The table lists Fermi velocity, Drude plasma energy, elastic constant C11 and minimum optical phonon frequency for 12 crystals with the Heusler structure, calculated with PBE in VASP.

| crystal | mean Fermi velocity (×10⁵ m/s) | Drude plasma energy (eV) | C11 (GPa) | min. optical phonon at Γ (cm⁻¹) |
|---|---|---|---|---|
| CuHg2Sn | 11.3 | 8.9 | 46.9 | -53.1 |
| CuAg2Sn | 11.6 | 6.6 | 74.6 | 80.1 |
| LiAg2Sn | 11.6 | 6.7 | 67.0 | 81.5 |
| MgCdAg2 | 13.7 | 8.5 | 77.3 | 85.6 |
| MgCd2Ag | 13.0 | 8.0 | 50.0 | 92.0 |
| TiTaCu2 | 2.0 | 3.5 | 171.6 | 124.4 |
| AlRu2W | 2.5 | 3.9 | 270.1 | 139.9 |
| TiCu2Ag | 3.2 | 4.1 | 142.4 | 141.5 |
| Al2CoCu | 5.4 | 6.1 | 184.8 | 151.9 |
| TiNbRu2 | 3.3 | 4.5 | 297.0 | 171.1 |
| Ru2SiGe | 8.4 | 6.1 | 442.9 | 176.0 |
| Al2NiRu | 4.4 | 4.8 | 255.3 | 201.0 |

Of all crystals here, Ru2SiGe has the highest elastic constant C11 and CuHg2Sn the lowest. The elastic constant C11 and the minimum optical phonon frequency tend to rise together: a higher elastic constant C11 mostly comes with a higher minimum optical phonon frequency. CuAg2Sn does not fit this trend. Its elastic constant C11 is higher than that of MgCd2Ag (74.6 GPa against 50.0 GPa), yet its minimum optical phonon frequency is lower (80.1 cm⁻¹ against 92.0 cm⁻¹). The 4 crystals that contain ruthenium have a mean elastic constant C11 of 316.3 GPa, the others one of 101.8 GPa.

A negative frequency in the table marks an imaginary mode. Such a mode means the structure is unstable as given.